### Volume per atom, Fermi velocity and density of crystals that contain platinum

For 14 crystals that contain platinum, the volume per atom, Fermi velocity and density listed here come from calculations with LDA, carried out in Quantum ESPRESSO.

```
crystal               volume per atom (Å³)  mean Fermi velocity (×10⁵ m/s)  density (g/cm³)
LiMgPtSn (F-43m)                    15.977                           9.852             8.97
TaPt (P4/mmm)                       15.540                           6.436            20.09
PtSn2 (fluorite)                    21.804                           8.877            10.98
Li2GaPt (F-43m)                     12.883                           8.869             8.98
In2Pt (antifluorite)                20.881                          11.619            11.26
Li2InPt (F-43m)                     14.951                           8.967             8.99
AlCuPt2 (P4/mmm)                    13.270                           6.018            15.04
LiAl2Pt (Heusler)                   13.399                          10.069             7.93
VPt2 (Immm)                         13.857                           4.777            17.62
LiIn2Pt (Heusler)                   16.678                          10.953            10.74
CuPt (CsCl type)                    12.808                           3.218            16.77
Pt3Ru (P4/mmm)                      14.304                           3.759            19.92
LiAlPtSn (F-43m)                    15.573                           6.818             9.27
AuPt (CsCl type)                    15.626                           4.695            20.83
```

LiAl2Pt has the lowest density in the table (7.93 g/cm³), and AuPt the highest (20.83 g/cm³). There is a general trend linking the two properties. Crystals whose Fermi velocity is higher mostly have a density that is lower. The comparison between In2Pt and Li2GaPt breaks the pattern. The Fermi velocity is 11.619 ×10⁵ m/s for In2Pt and 8.869 ×10⁵ m/s for Li2GaPt, but the density of In2Pt, 11.26 g/cm³, is higher than the 8.98 g/cm³ found for Li2GaPt. Among the 6 entries that contain lithium, the mean density is 9.15 g/cm³, while for the others it is 16.56 g/cm³.